Let's look at 10 crystals of space group R3m. We use LAMMPS with EAM to calculate their elastic constant C12, minimum optical phonon frequency, transverse speed of sound and elastic constant C13, and the table sums them up.

| crystal | C12 (GPa) | min. optical phonon at Γ (cm⁻¹) | transverse speed of sound (km/s) | C13 (GPa) |
|---|---|---|---|---|
| CoCuAg2 | 97 | 58.48 | 2.05 | 86.6 |
| Al2CoCu2 | 60 | 59.80 | 2.25 | 59.2 |
| CoCu2Ag | 101 | 59.81 | 1.89 | 92.1 |
| Co2CuAg | 107 | 59.92 | 2.14 | 93.6 |
| AlCoCu2 | 65 | 60.39 | 2.04 | 54.0 |
| Fe2CoPd | 114 | 72.92 | 2.29 | 89.7 |
| Ti3Cu7Mo3 | 109 | 74.88 | 2.67 | 87.2 |
| Ta2Co9Mo | 191 | 81.52 | 2.23 | 125.5 |
| FeNi2Cu | 103 | 82.95 | 2.63 | 74.5 |
| TiAl2Cu | 68 | 85.86 | 2.69 | 50.7 |

The transverse speed of sound runs from 1.89 km/s for CoCu2Ag up to 2.69 km/s for TiAl2Cu. If we compare any two crystals, the one with the higher transverse speed of sound most often has the higher minimum optical phonon frequency as well. Take Al2CoCu2 and AlCoCu2. The transverse speed of sound of Al2CoCu2 is higher, 2.25 km/s against 2.04 km/s, but its minimum optical phonon frequency, 59.80 cm⁻¹, is lower than that of AlCoCu2, 60.39 cm⁻¹. Another pair that doesn't fit is CoCuAg2 and CoCu2Ag. If you put their numbers side by side, the transverse speed of sound is 2.05 km/s for CoCuAg2 and 1.89 km/s for CoCu2Ag, so CoCuAg2 has the higher transverse speed of sound. The minimum optical phonon frequency, though, is 58.48 cm⁻¹ for CoCuAg2 and 59.81 cm⁻¹ for CoCu2Ag, which makes it lower for CoCuAg2. The 7 crystals that contain cobalt have a mean transverse speed of sound of 2.13 km/s, and the others have one of 2.66 km/s.